## Computed Poisson's ratio and band gap for crystals of space group Pmm2

Calculations with PBE in VASP 6.6.1 gave the Poisson's ratio and band gap of 13 crystals of space group Pmm2, which are listed in the table.

| crystal | Poisson's ratio | band gap (eV) |
|---|---|---|
| AlGaBiSb | 0.26 | 0.0 |
| PtIrWMo | 0.26 | 0.0 |
| TaNb3P4 | 0.26 | 0.0 |
| CaTi2PbO6 | 0.26 | 2.3 |
| YScIn2N4 | 0.27 | 1.3 |
| MnIrB4 | 0.28 | 0.0 |
| ScCuTeO | 0.29 | 0.0 |
| CsRbNa4B2O6 | 0.31 | 3.1 |
| AgIrW2 | 0.31 | 0.0 |
| CuIrW2 | 0.33 | 0.0 |
| Al2CuAg | 0.34 | 0.0 |
| CdHgTeS | 0.35 | 0.0 |
| NiPdGe2 | 0.37 | 0.0 |

The band gap and the Poisson's ratio showed no evident connection across these crystals.